Each row is one of 8 crystals that contain caesium. The columns give formation energy, refractive index and Poisson's ratio. Every value was calculated with r2SCAN, using the unnamed plane-wave code.

| crystal | structure | formation energy (eV/atom) | long-wavelength refractive index | Poisson's ratio |
|---|---|---|---|---|
| CsRb3F4 | Pm-3m | -2.855 | 1.450 | 0.305 |
| Cs3RbF4 | Pm-3m | -2.851 | 1.490 | 0.315 |
| ThCs2F6 | P-62m | -3.870 | 1.554 | 0.322 |
| CsRb3H4 | Pm-3m | -0.251 | 1.643 | 0.215 |
| CsRbSnCl6 | F-43m | -1.779 | 1.653 | 0.266 |
| Cs3RbH4 | Pm-3m | -0.255 | 1.677 | 0.220 |
| Cs2LiGaH4F2 | C2/m | -1.217 | 1.697 | 0.256 |
| CsRbPb2Cl6 | Pmn2_1 | -1.766 | 1.797 | 0.297 |

The highest Poisson's ratio belongs to ThCs2F6, at 0.322. The lowest belongs to CsRb3H4, at 0.215. Sorting by formation energy roughly reverses the order by Poisson's ratio. The crystals with a higher formation energy mostly show a lower Poisson's ratio.

Compare Cs3RbF4 with CsRb3F4. The formation energy of Cs3RbF4 is higher, at -2.851 eV/atom against -2.855 eV/atom. The Poisson's ratio of Cs3RbF4 is higher, at 0.315 against 0.305. This breaks the trend. Mean Poisson's ratio: 0.230 for the 3 crystals that contain hydrogen, 0.301 for all others. These calculations do not show whether all of these crystals can be made. Some exist only on paper.